### Computed elastic constant C12, shear modulus, longitudinal speed of sound and minimum direct gap: crystals of space group F-43m

The elastic constant C12, shear modulus, longitudinal speed of sound and minimum direct gap of 11 crystals of space group F-43m in this table come from PBEsol calculations in Quantum ESPRESSO.

```
crystal    C12 (GPa)  shear modulus (GPa)  longitudinal speed of sound (km/s)  minimum direct gap (eV)
MgZrAlIr      128.33                64.48                               5.264                    1.432
Mg4SiPbO8     112.68                66.94                               6.818                    1.794
BaTaSbO6       83.04               117.39                               7.006                    2.559
Be5Pt          56.27               169.38                               7.256                    0.762
SnSiO4        104.47                22.23                               7.381                    2.963
ZrSiO4         98.22                20.09                               7.859                    5.015
Mg4SiSnO8     116.30                80.51                               7.921                    3.175
HfSi4GeN8     203.76               140.62                               8.667                    3.170
HfSi5N8       212.89               142.06                               9.122                    3.373
TiSi5N8       204.64               178.80                              11.348                    3.185
SiCO4         157.70                70.53                              11.397                    5.865
```

Minimum direct gap ranges from 0.762 eV for Be5Pt to 5.865 eV for SiCO4. The minimum direct gap and the longitudinal speed of sound tend to rise together: a larger minimum direct gap mostly comes with a higher longitudinal speed of sound.

Compare Mg4SiPbO8 and Be5Pt: the minimum direct gap is larger for Mg4SiPbO8 (1.794 eV, against 0.762 eV), but the longitudinal speed of sound is lower (6.818 km/s, against 7.256 km/s). A similar minimum direct gap need not mean a similar longitudinal speed of sound. Mg4SiSnO8 has 3.175 eV and 7.921 km/s, TiSi5N8 has 3.185 eV and 11.348 km/s. Averaged over the 8 crystals that contain silicon, the minimum direct gap is 3.567 eV. The remaining crystals average 1.584 eV.